# Calculated mean nearest-neighbour distance and surface energy for films with (010) faces

Listed here are 10 films with (010) faces together with their mean nearest-neighbour distance and surface energy, which were obtained from SevenNet-l3i5 calculations in SevenNet 0.13.0.

| crystal | crystal structure | film | mean nearest-neighbour distance (Å) | surface energy (J/m²) |
|---|---|---|---|---|
| ZrTiSi4(010) | Amm2 | 5.4 Å | 2.539 | 1.98 |
| HfTiSi2(010) | P2_1/m | 5.5 Å | 2.547 | 1.90 |
| HfNbC2(010) | Pmmn | 9.1 Å | 2.212 | 1.83 |
| Al6CoNi3Ru2(010) | Cmmm | 12.5 Å | 2.480 | 1.66 |
| TaNb2C3(010) | Immm | 4.5 Å | 2.134 | 1.48 |
| TaNbAsP(010) | Pc | 4.8 Å | 2.508 | 1.41 |
| TiO2(010) | Pbcn | 11.0 Å | 1.849 | 0.75 |
| Ga2InAsP2(010) | Cm | 6.0 Å | 2.411 | 0.63 |
| TiNbO4(010) | Cmmm | 10.1 Å | 1.947 | 0.57 |
| MgZn2CdTe4(010) | Cm | 9.0 Å | 2.678 | 0.21 |

For these entries, knowing the surface energy does not allow the mean nearest-neighbour distance to be judged in any clear way. With 2.678 Å, MgZn2CdTe4(010) shows the largest mean nearest-neighbour distance in the table, while the smallest mean nearest-neighbour distance, 1.849 Å, belongs to TiO2(010).